Calculated values of distance to the site's neighbours, change in volume per atom and density of states near the Fermi level are given below for 12 carbon-doped crystals. All calculations used r2SCAN and were run in VASP.

```
crystal    crystal structure                     defect  mean distance to neighbours (Å)  change in volume (%)  DOS within 0.4 eV of the Fermi level (states/eV per atom)
Zr2N                P4_2/mnm  C-doped, cell of 24 atoms                           2.2972                   0.8                                                       0.48
Hf8N5                  P-4m2  C-doped, cell of 26 atoms                           2.2353                   0.7                                                       0.41
Zr2HfTiN2               Amm2  C-doped, cell of 24 atoms                           2.2367                   0.7                                                       0.48
Ta5NbN6                 Pmm2  C-doped, cell of 24 atoms                           2.2241                   0.5                                                       0.23
HfTi3N4                 R-3m  C-doped, cell of 32 atoms                           2.1677                   0.5                                                       0.38
Al3Ga3PN5               P3m1  C-doped, cell of 36 atoms                           1.9349                   0.1                                                       0.04
WN                   WC type  C-doped, cell of 36 atoms                           2.1793                   0.1                                                       0.48
Al2InPN2                P3m1  C-doped, cell of 24 atoms                           1.9015                  -0.1                                                       0.09
HfB2                  P6/mmm  C-doped, cell of 24 atoms                           1.7749                  -0.9                                                       0.13
NiWP                   P-62m  C-doped, cell of 27 atoms                           2.0284                  -1.7                                                       0.52
In3AsP2                P-3m1  C-doped, cell of 24 atoms                           2.4606                  -2.2                                                       0.45
AlRe3                   Cmcm  C-doped, cell of 24 atoms                           2.5378                  -3.5                                                       0.64
```

On the whole, crystals with a larger distance to the site's neighbours also have a higher density of states near the Fermi level. This does not hold for every pair. C-doped Hf8N5 has the larger distance to the site's neighbours (2.2353 Å against 2.0284 Å for C-doped NiWP), yet its density of states near the Fermi level is lower: 0.41 states/eV per atom against 0.52 states/eV per atom. C-doped Al3Ga3PN5 and C-doped HfB2 are a further exception: C-doped Al3Ga3PN5 has the larger distance to the site's neighbours (1.9349 Å against 1.7749 Å), yet its density of states near the Fermi level, at 0.04 states/eV per atom, is lower than that of C-doped HfB2 at 0.13 states/eV per atom.